# Computed densities of states near the Fermi level for crystals of space group Imma

We calculate densities of states near the Fermi level for 10 crystals of space group Imma with r2SCAN, running GPAW 26.7.0, and list the results below. We take the mean atomic mass from the formula, not from the calculations.

```
crystal	mean atomic mass (u)	DOS within 0.2 eV of the Fermi level (states/eV per atom)
ZrTaW	152.0	1.152
RuW	142.5	0.987
TaRu	141.0	0.574
ZrNbW	122.7	1.049
ZrVW	108.7	1.192
AlCuPt	95.2	0.367
SiSn2	88.5	0.058
Cd3SiO	76.3	0.150
Zn3SiO	48.0	0.150
SrRuO3	47.3	0.244
```

Among these crystals, ZrVW shows the highest density of states near the Fermi level (1.192 states/eV per atom), while SiSn2 shows the lowest (0.058 states/eV per atom). The table shows the density of states near the Fermi level mostly following the mean atomic mass: higher mean atomic mass, higher density of states near the Fermi level.

RuW and ZrVW do not fit the tendency. With the higher mean atomic mass (142.5 u against 108.7 u), RuW still has the lower density of states near the Fermi level (0.987 states/eV per atom against 1.192 states/eV per atom). One more counterexample comes from SiSn2 and SrRuO3. For mean atomic mass, we get 88.5 u for SiSn2 and 47.3 u for SrRuO3. For density of states near the Fermi level, we get 0.058 states/eV per atom for SiSn2 and 0.244 states/eV per atom for SrRuO3. So SiSn2 has the higher mean atomic mass but the lower density of states near the Fermi level.